### The change in volume per atom and distance to the site's neighbours of point defects in crystals that contain phosphorus

Listed here are 13 point defects in crystals that contain phosphorus with their change in volume per atom and distance to the site's neighbours, all calculated with PET-OMat-S using UPET.

<table>
<tr><th>crystal</th><th>crystal structure</th><th>defect</th><th>change in volume (%)</th><th>mean distance to neighbours (Å)</th></tr>
<tr><td>B2PN</td><td>P-4m2</td><td>Si-doped, cell of 32 atoms</td><td>4.0</td><td>2.0187</td></tr>
<tr><td>BaCuP</td><td>P6_3/mmc</td><td>25% Zn</td><td>1.8</td><td>2.4349</td></tr>
<tr><td>GaAlP2</td><td>R3m</td><td>In-doped, cell of 28 atoms</td><td>1.7</td><td>2.5818</td></tr>
<tr><td>In3AsPN</td><td>P3m1</td><td>11.1% O</td><td>1.4</td><td>2.5686</td></tr>
<tr><td>BP</td><td>R-3m</td><td>6.25% Ge</td><td>1.3</td><td>2.0962</td></tr>
<tr><td>Al3Sb2P</td><td>I-4m2</td><td>Se-doped, cell of 30 atoms</td><td>1.1</td><td>2.6572</td></tr>
<tr><td>In6PN5</td><td>Cm</td><td>Pb-doped, cell of 36 atoms</td><td>1.0</td><td>2.3426</td></tr>
<tr><td>NiSi3P4</td><td>I-42m</td><td>Ga-doped, cell of 32 atoms</td><td>0.9</td><td>2.3611</td></tr>
<tr><td>Ga3SbAsP</td><td>P3m1</td><td>25% Te</td><td>0.7</td><td>2.7199</td></tr>
<tr><td>TaNbP2</td><td>Imm2</td><td>11.1% Hf, −2% biaxial strain in the (001) plane</td><td>0.5</td><td>2.5606</td></tr>
<tr><td>NbP</td><td>Imm2</td><td>Si-doped, +0.75% biaxial strain in the (100) plane, cell of 36 atoms</td><td>0.2</td><td>2.5795</td></tr>
<tr><td>AlGaAsP</td><td>P3m1</td><td>S-doped, cell of 36 atoms</td><td>-0.7</td><td>2.4707</td></tr>
<tr><td>BeCdSn2P4</td><td>I-4</td><td>Ga-doped, cell of 32 atoms</td><td>-1.5</td><td>2.3903</td></tr>
</table>

Judged from this table, change in volume per atom and distance to the site's neighbours are not related in any obvious manner. Of the crystals listed, Ga3SbAsP with 25% Te has the largest distance to the site's neighbours (2.7199 Å) and Si-doped B2PN the smallest distance to the site's neighbours (2.0187 Å).